Mean nearest-neighbour distance, Debye temperature, density and elastic constant C33 of crystals that contain mercury

Here we turn to 14 crystals that contain mercury. Their mean nearest-neighbour distance, Debye temperature, density and elastic constant C33, as calculated with PBEsol in GPAW, are listed in the table that follows.

```
crystal	structure	mean nearest-neighbour distance (Å)	elastic Debye temperature (K)	density (g/cm³)	C33 (GPa)
HgPt	P4/mmm	2.86	191.5	19.044	215
Hg2Ir	P4/mmm	2.75	223.6	15.582	243
Hg2TeSe	R3m	2.70	138.8	7.952	74
Hg4Te3Se	P-4m2	2.77	136.9	7.918	53
Hg2SeS	P-4m2	2.59	151.3	7.789	66
ZnHg2Te3	I-4m2	2.73	157.3	7.321	58
CdHg2Te2Se	P3m1	2.73	145.4	7.229	72
HgZnTe2	P-4m2	2.68	171.2	6.995	62
ZnHgTeSe	P3m1	2.54	177.6	6.938	96
NaHgSb	P6_3/mmc	3.00	152.2	6.718	19
Cd2HgSe3	P3m1	2.64	167.7	6.463	80
Zn2HgSe2S	I-4m2	2.43	226.9	6.203	85
KHgSb	P6_3/mmc	3.10	163.6	5.937	20
MgCdHgSe3	P3m1	2.61	177.6	5.735	77
```

We can see a general tendency here: where the Debye temperature is higher, the elastic constant C33 is mostly higher as well. Looking closely, KHgSb and Hg2TeSe do not fit the pattern. The Debye temperature is 163.6 K for KHgSb and 138.8 K for Hg2TeSe, while the elastic constant C33 is 20 GPa for KHgSb and 74 GPa for Hg2TeSe, so the elastic constant C33 of KHgSb is lower. With 223.6 K and 226.9 K, Hg2Ir and Zn2HgSe2S hardly differ in Debye temperature, and yet the elastic constant C33 of Hg2Ir, 243 GPa, is clearly distinct from that of Zn2HgSe2S, 85 GPa.